This table summarizes volume per atom and density of 10 crystals that contain thulium, as computed at the PBE level with VASP. No calculation enters the mean atomic mass, which is fixed by the formula.

```
crystal,structure,volume per atom (Å³),mean atomic mass (u),density (g/cm³)
TmOsH,P-3m1,14.28,120,14.0
TmH2,P6_3/mmc,10.44,57,9.1
Tm3BF,Pm-3m,20.16,107,8.8
TmH3,Cu3Au type,8.54,43,8.4
Tm2GeF2,P-3m1,18.32,90,8.1
LiTmH4,Pmmm,8.92,30,5.6
TmI4,I4/mmm,46.08,135,4.9
TmI4,F-43m,47.15,135,4.8
Na4TmSb,F-43m,29.06,64,3.6
KTmI4,P4/mmm,70.91,119,2.8
```

The largest volume per atom in the table belongs to KTmI4 (70.91 Å³), the smallest to TmH3 (8.54 Å³). A higher mean atomic mass mostly goes with a larger volume per atom, though not in every case. This does not hold for TmOsH and Na4TmSb: TmOsH has the higher mean atomic mass (120 u against 64 u), but its volume per atom is smaller (14.28 Å³ against 29.06 Å³).